## Calculated bulk modulus, lattice parameter c, volume per atom and Debye temperature, crystals of space group C222

The bulk modulus, lattice parameter c, volume per atom and Debye temperature given here for 7 crystals of space group C222 came from PET-OMat-S+D3(BJ) calculations run in UPET.

```
crystal,bulk modulus (GPa),c (Å),volume per atom (Å³),elastic Debye temperature (K)
Ga2InSb3,46.25,6.277,30.79,217.1
In4CuAgAs2Te4,48.66,6.260,30.51,185.4
Al3SbAs2,66.38,5.841,24.78,338.4
Al5InAs6,69.79,5.742,23.61,347.8
AlGa2In2P5,75.32,5.611,22.22,364.0
Al5InP6,83.42,5.525,21.02,470.6
WMo2Si6,223.28,6.528,13.10,615.2
```

Of all entries, WMo2Si6 had the highest bulk modulus, at 223.28 GPa, and Ga2InSb3 the lowest, at 46.25 GPa. The two orders, by bulk modulus and by volume per atom, were exact reverses of each other throughout the table.